The table below gives the minimum direct gaps of 7 crystals of four elements, calculated with PBE in GPAW with local orbitals. The structures were not relaxed in these calculations but had been relaxed with PBEsol before. The mean atomic mass is simply derived from the formula and is not a calculated result.

| crystal | structure | mean atomic mass (u) | minimum direct gap (eV) |
|---|---|---|---|
| MgZnHgTe3 | Imm2 | 112 | 0.8 |
| Zr2SiSnO8 | Pmmm | 38 | 1.5 |
| MgCu2SnS4 | I-4 | 50 | 0.3 |
| ZrHfSi2O8 | I-4 | 38 | 4.4 |
| LiAl4Ag3O8 | C2 | 35 | 1.5 |
| Li2HClO | Pnma | 13 | 5.6 |
| AlGa3SbP3 | R3m | 56 | 0.5 |

The minimum direct gap is largest for Li2HClO and smallest for MgCu2SnS4, at 5.6 eV and 0.3 eV. Crystals with a higher mean atomic mass tend, on the whole, to have a smaller minimum direct gap.

For MgZnHgTe3 and MgCu2SnS4 the tendency is reversed. The mean atomic mass is 112 u for MgZnHgTe3 and 50 u for MgCu2SnS4, while the minimum direct gap is 0.8 eV and 0.3 eV, so that the minimum direct gap of MgZnHgTe3 is larger despite its higher mean atomic mass. The 4 crystals that contain oxygen have a mean minimum direct gap of 3.2 eV, the others one of 0.5 eV.